**Calculated volume per atom, transverse speed of sound, Poisson's ratio and Young's modulus across crystals that contain arsenic**

The table below collects the calculated volume per atom, transverse speed of sound, Poisson's ratio and Young's modulus of 14 crystals that contain arsenic, obtained with GFN1-xTB in tblite 0.8.0.

```
crystal,structure,volume per atom (Å³),transverse speed of sound (km/s),Poisson's ratio,Young's modulus (GPa)
Al4SbAsP2,R3m,22.18,2.21,0.39,46.58
In5As3P2,R3m,27.40,1.82,0.37,48.24
Al5InAs4P2,Pmm2,22.23,2.60,0.33,68.42
Al4As3P,Pm,21.52,2.95,0.30,79.67
Al6GaAs6P,Cm,21.90,2.77,0.30,77.46
AlGa4As4N,I-4m2,20.92,2.47,0.30,77.83
Al3Ga2As4P,Imm2,22.35,2.74,0.29,79.34
Ga4SbAs2P,Amm2,24.81,2.43,0.29,74.50
AlGa2As3,P3m1,23.21,2.46,0.29,72.74
AlGa5As5N,Pm,21.47,2.47,0.29,77.45
Ga4SbAsP2,Amm2,24.33,2.60,0.29,79.74
B5SbAsP3,R3m,13.06,5.23,0.19,284.52
B6SbAsP4,C222,12.84,5.41,0.18,288.49
B4As3N,P-43m,11.26,5.35,0.18,351.45
```

At the top of the range in transverse speed of sound stands B6SbAsP4 with 5.41 km/s, while In5As3P2, with 1.82 km/s, sits at the bottom. A higher transverse speed of sound is, for the most part, accompanied by a higher Young's modulus. One exception is Al6GaAs6P: its transverse speed of sound is higher than that of Ga4SbAsP2 (2.77 km/s against 2.60 km/s), yet its Young's modulus, 77.46 GPa, is lower than that of Ga4SbAsP2, 79.74 GPa. Another counterexample involves Al5InAs4P2 and AlGa4As4N. The transverse speed of sound of Al5InAs4P2 is higher, at 2.60 km/s against 2.47 km/s for AlGa4As4N, whereas its Young's modulus, 68.42 GPa, is lower than that of AlGa4As4N, 77.83 GPa. For the 3 crystals that contain boron, the transverse speed of sound averages 5.33 km/s, whereas the other crystals average 2.50 km/s. As with any calculations of this type, they do not establish that all of these crystals can be made, and some exist only on paper.